Table of change in volume per atom and distance to the site's neighbours, point defects in crystals that contain bismuth

This table holds change in volume per atom and distance to the site's neighbours for 8 point defects in crystals that contain bismuth, all calculated in UPET at the PET-OMat-S level.

```
crystal,crystal structure,defect,change in volume (%),mean distance to neighbours (Å)
AlCdBiTe,R3m,"P-doped, cell of 28 atoms",-2.853,2.4867
In2Bi3Sb,P-6m2,"Ge-doped, cell of 24 atoms",-1.092,3.0379
BaBiO3,R-3,"Pb-doped, cell of 30 atoms",-0.838,2.2246
LiBiO3,R3c,"Hf-doped, cell of 40 atoms",-0.729,2.0957
PtBi2,P31m,16.7% Pb,-0.213,2.8313
NbBiO4,P2/c,"Ta-doped, cell of 24 atoms",0.119,2.0247
In7Au4Bi,Amm2,7.14% Sn,0.336,2.9482
Bi2O3,P31c,6.25% Cd,0.989,2.3566
```

Within these crystals, distance to the site's neighbours says little about change in volume per atom.